# Calculated band gaps for crystals of 5 elements

The table lists the band gaps of 14 crystals of 5 elements, calculated with HSE03 in the unnamed code. Geometries were relaxed with PBE in a preceding step. The column for mean atomic mass is derived from the formula alone.

| crystal | structure | band gap (eV) | mean atomic mass (u) |
|---|---|---|---|
| BaLiPrTeO6 | F-43m | 0.00 | 50.88 |
| BaSrZrPbO6 | Pmm2 | 2.53 | 61.94 |
| Ba2ZnCdSe2O2 | Pm | 1.20 | 80.30 |
| BaLiScTeO6 | F-43m | 2.57 | 41.28 |
| NaSr2LaTi4O12 | P-42m | 3.05 | 36.03 |
| Ba4ZrHf2PbO12 | I4/mmm | 3.48 | 69.84 |
| NaLiMgMn3O8 | R3m | 3.08 | 24.79 |
| Ba4Zn3CdSe4O4 | Pm | 1.34 | 77.36 |
| Zn2Cd2SiGeS8 | C2/m | 0.72 | 50.91 |
| BaLiBiTeO6 | F-43m | 2.56 | 57.68 |
| BaSrHfPbO6 | Pmm2 | 2.58 | 70.66 |
| Ti2TaMoCN3 | P3m1 | 0.00 | 53.33 |
| BaSrTiPbO6 | Pmm2 | 2.32 | 57.60 |
| AlGa3In3BN8 | Cm | 1.49 | 43.97 |

Across these entries, band gap and mean atomic mass vary without a clear connection. Averaged over the 11 crystals that contain oxygen, the band gap is 2.25 eV. The remaining crystals average 0.74 eV. For BaLiScTeO6 and BaSrHfPbO6, the band gap is close (2.57 eV, 2.58 eV), while the mean atomic mass is not (41.28 u, 70.66 u).